Crystals that contain iridium: densities of states near the Fermi level

This table contains 11 crystals that contain iridium with their densities of states near the Fermi level, calculated with PBE in FLEUR MaX-R8.1. Mean atomic mass is derived from the formula, not from the calculations. Calculations like these do not establish that every listed crystal can be made. Some are known only on paper.

| crystal | structure | mean atomic mass (u) | DOS within 0.2 eV of the Fermi level (states/eV per atom) |
|---|---|---|---|
| CoNiIrSi6 | I4mm | 53.2 | 0.279 |
| NiIrSi2 | Pmn2_1 | 76.8 | 0.179 |
| CoNiIr2Si4 | Pm | 76.8 | 0.303 |
| TiCu2Ir | F-43m | 91.8 | 0.664 |
| HfIrSi2 | Pmn2_1 | 106.7 | 0.396 |
| BaMnIrAs2 | I-4m2 | 106.9 | 0.525 |
| PtIrGe2 | Pmc2_1 | 133.1 | 0.166 |
| CuAgPtIr | P3m1 | 139.7 | 1.181 |
| PdIr | P4/mmm | 149.3 | 1.279 |
| VPtIrRe | Pmm2 | 156.1 | 0.569 |
| PdIr2 | I4/mmm | 163.6 | 1.313 |

Crystals with a higher mean atomic mass tend to have a higher density of states near the Fermi level. One exception: mean atomic mass is 133.1 u for PtIrGe2 and 76.8 u for CoNiIr2Si4, while density of states near the Fermi level is 0.166 states/eV per atom for PtIrGe2 and 0.303 states/eV per atom for CoNiIr2Si4, so the density of states near the Fermi level of PtIrGe2 is lower despite its higher mean atomic mass.

Density of states near the Fermi level: maximum 1.313 states/eV per atom for PdIr2, minimum 0.166 states/eV per atom for PtIrGe2. The 4 crystals that contain silicon have a mean density of states near the Fermi level of 0.289 states/eV per atom. For the others, the mean is 0.814 states/eV per atom.